Crystals that contain aluminium: formation energy, volume per atom and density

For this comparison I took 11 crystals that contain aluminium and calculated their formation energy, volume per atom and density with PET-MAD-S 1.6+D3(BJ), using UPET 0.3.1. The mean atomic mass in the table follows from the formula alone, not from any calculation. Keep in mind that calculations of this sort leave open whether all of these crystals can be made, and some exist only on paper.

```
crystal              mean atomic mass (u)  formation energy (eV/atom)  volume per atom (Å³)  density (g/cm³)
Al5Ga3N8 (Cm)                       28.51                     −1.3283                  10.7              4.4
AlGa7N8 (P3m1)                      39.19                     −0.8453                  11.1              5.8
ScAl2Ga3N6 (P3m1)                   32.68                     −1.2080                  11.4              4.7
Al2InBP4 (P3m1)                     37.94                     −0.2917                  19.3              3.3
Al2GaP3 (P3m1)                      36.10                     −0.6522                  20.1              3.0
AlGa3As2P2 (Fmm2)                   55.99                     −0.5150                  21.2              4.4
AlGa3As3P (R3m)                     61.49                     −0.4927                  21.8              4.7
Al5GaAs6 (P3m1)                     54.51                     −0.5620                  22.6              4.0
AlCuBr2Cl2 (Cm)                     53.54                     −1.1934                  22.9              3.9
AlGa3In2As6 (C2)                    76.28                     −0.4301                  24.2              5.2
Al3GaIn4Sb8 (I-4m2)                 99.00                     −0.1994                  31.5              5.2
```

I see a general tendency for the mean atomic mass to be higher when the formation energy is higher. It is a tendency, not a law. Al2InBP4 and AlGa3As2P2 break the pattern. With −0.2917 eV/atom, Al2InBP4 has the higher formation energy (against −0.5150 eV/atom for AlGa3As2P2), while its mean atomic mass of 37.94 u is lower than the 55.99 u of AlGa3As2P2. If I separate the 3 crystals that contain nitrogen from the others, their mean formation energy comes to −1.1272 eV/atom, compared with −0.5421 eV/atom.